Net spin moment per atom and formation energy of crystals of space group Pmm2 that contain platinum

For 7 crystals of space group Pmm2 that contain platinum, PBEsol calculations in VASP 6.6.1 yield the net spin moment per atom and formation energy shown in the table. The formula alone sets the mean atomic mass, so this column is not a calculated result.

| crystal | mean atomic mass (u) | net moment per atom (μB) | formation energy (eV/atom) |
|---|---|---|---|
| Al8Co3Cu3Pt2 | 60.84 | 0.067 | -0.549 |
| Co7PtSi4 | 60.00 | 0.102 | -0.456 |
| MnFe2Pd8Pt | 101.09 | 1.106 | -0.137 |
| MnFe2Ni8Pt | 69.27 | 1.184 | -0.112 |
| CrFeNiPt | 90.40 | 0.000 | -0.112 |
| Fe2PdPt | 103.30 | 1.586 | -0.109 |
| MnFe2Co8Pt | 69.43 | 1.514 | 0.013 |

Crystals with a higher formation energy mostly have a larger net spin moment per atom as well. CrFeNiPt and Co7PtSi4 go the other way. CrFeNiPt has the higher formation energy, -0.112 eV/atom against -0.456 eV/atom, and still its net spin moment per atom is smaller, 0.000 μB against 0.102 μB.